The table lists the volume per atom, effective electron mass and band gap of 10 crystals of space group R3, calculated with r2SCAN+rVV10 in VASP.

```
crystal     volume per atom (Å³)  electron mass (mₑ)  band gap (eV)
NbSn2BiO6                   17.5                1.06           2.02
Ge3SnO6                     14.2                1.34           3.20
Na2TaNbO6                   11.9                0.80           3.25
In5BN6                      13.4                0.06           0.45
Mg2SiSnO6                    9.8                0.40           4.37
NiIClO8                     13.5                0.77           2.12
Mn2P2Se3S3                  21.8                0.93           1.70
Mg2SiGeO6                    9.2                0.43           5.54
Mg2AsPSe6                   24.3                0.60           1.92
Ni2P2Se3S3                  19.9                1.39           1.30
```

Across the table, the band gap mostly decreased where the volume per atom increased. Against this tendency, the volume per atom of NbSn2BiO6 (17.5 Å³) exceeded that of In5BN6 (13.4 Å³), while the band gap of NbSn2BiO6, at 2.02 eV, was larger than that of In5BN6, at 0.45 eV.

The trend was likewise not followed by Mg2AsPSe6 relative to Ni2P2Se3S3. The volume per atom was 24.3 Å³ for Mg2AsPSe6 and 19.9 Å³ for Ni2P2Se3S3, while the band gap was 1.92 eV for Mg2AsPSe6 and 1.30 eV for Ni2P2Se3S3, so a larger volume per atom was paired with a band gap that was larger. The calculations placed Mg2AsPSe6 at the top of the range in volume per atom, with 24.3 Å³, and Mg2SiGeO6 at the bottom, with 9.2 Å³. A mean volume per atom of 22.0 Å³ was found for the 3 crystals that contain selenium, and one of 12.8 Å³ for the rest.